### Computed substitution energy and distance to the site's neighbours for a set of nitrogen-doped crystals

This table summarises the substitution energy and distance to the site's neighbours of 20 nitrogen-doped crystals. Each value comes from an HSE06 calculation run in the unnamed code.

```
crystal     crystal structure                     defect  substitution energy (eV)  mean distance to neighbours (Å)
Sc2C                CdI2 type  N-doped, cell of 27 atoms                      -2.3                            2.256
Ti2GaC               P6_3/mmc  N-doped, cell of 32 atoms                      -1.9                            2.079
TaNb2SiC4                P3m1  N-doped, cell of 32 atoms                      -1.8                            2.009
YC2                    I4/mmm  N-doped, cell of 24 atoms                      -0.9                            1.312
Mo2C                    P-31m  N-doped, cell of 27 atoms                      -0.4                            2.079
B13C2                    R-3m  N-doped, cell of 60 atoms                      -0.3                            1.732
ScB2                   P6/mmm  N-doped, cell of 24 atoms                       1.0                            1.813
NbS                 NiAs type  N-doped, cell of 36 atoms                       1.1                            2.294
CdGeP2                  I-42d  N-doped, cell of 32 atoms                       1.3                            2.150
Ti2O                CdI2 type  N-doped, cell of 27 atoms                       1.3                            2.086
Nb3S4                  P6_3/m  N-doped, cell of 28 atoms                       1.8                            2.373
In2Ni3Se2                R-3m  N-doped, cell of 28 atoms                       1.9                            1.840
Ba2NaTa3O9              P-3m1  N-doped, cell of 30 atoms                       2.3                            1.941
La3GaO                  Pm-3m  N-doped, cell of 35 atoms                       2.5                            2.485
Cu2GeS3                  Imm2  N-doped, cell of 30 atoms                       2.6                            1.890
Sr2RuO4                I4/mmm  N-doped, cell of 35 atoms                       3.4                            1.659
Ca2PtO4                  Pbam  N-doped, cell of 28 atoms                       3.5                            1.990
VB2                    P6/mmm  N-doped, cell of 24 atoms                       4.3                            1.626
La2BiO2                I4/mmm  N-doped, cell of 25 atoms                       4.3                            2.312
HgS               zinc blende  N-doped, cell of 32 atoms                       4.4                            2.183
```

Of the crystals listed, N-doped HgS has the highest substitution energy (4.4 eV) and N-doped Sc2C the lowest (-2.3 eV). There is no obvious connection between the distance to the site's neighbours and the substitution energy of these crystals. The energies below are for neutral defects, taking the pure elements as the source and sink of the exchanged atoms.